### Calculated band gap on the k-point mesh, formation energy and maximum atomic spin moment of crystals of four elements

For 9 crystals of four elements, band gap on the k-point mesh, formation energy and maximum atomic spin moment were calculated with PBE+U in VASP and are tabulated below. Zero stands for any gap under 0.1 eV. Unlike the other columns, the mean atomic mass follows from the formula alone.

| crystal | structure | gap on the k-point mesh (eV) | formation energy (eV/atom) | max. spin moment of an atom (μB) | mean atomic mass (u) |
|---|---|---|---|---|---|
| La3CrReO9 | P-1 | 0.9 | −3.080 | 2.83 | 57 |
| Ta2Zn2CoO8 | C2/c | 3.0 | −2.550 | 2.74 | 52 |
| BaVTlO4 | Pnma | 3.6 | −2.540 | 0.00 | 65 |
| Ba3CrHgO6 | C2/c | 1.0 | −2.392 | 2.15 | 69 |
| NaNiPO4 | Pnma | 4.2 | −2.325 | 1.79 | 25 |
| Na2Mn2Ge2O7 | P-31m | 1.4 | −2.066 | 4.61 | 32 |
| Mn2Zn2Ga2O7 | P6_3/mmc | 0.0 | −1.961 | 4.57 | 38 |
| MnIn2CoO6 | P2_1/c | 1.1 | −1.767 | 3.31 | 44 |
| Gd6Ga8Rh7Sn8 | Fm-3m | 0.0 | −0.592 | 6.95 | 109 |

Broadly, a crystal with a larger band gap on the k-point mesh has a smaller maximum atomic spin moment. One case against the tendency is Na2Mn2Ge2O7 versus La3CrReO9: band gap on the k-point mesh 1.4 eV against 0.9 eV, but maximum atomic spin moment 4.61 μB against 2.83 μB, so the maximum atomic spin moment of Na2Mn2Ge2O7 is larger.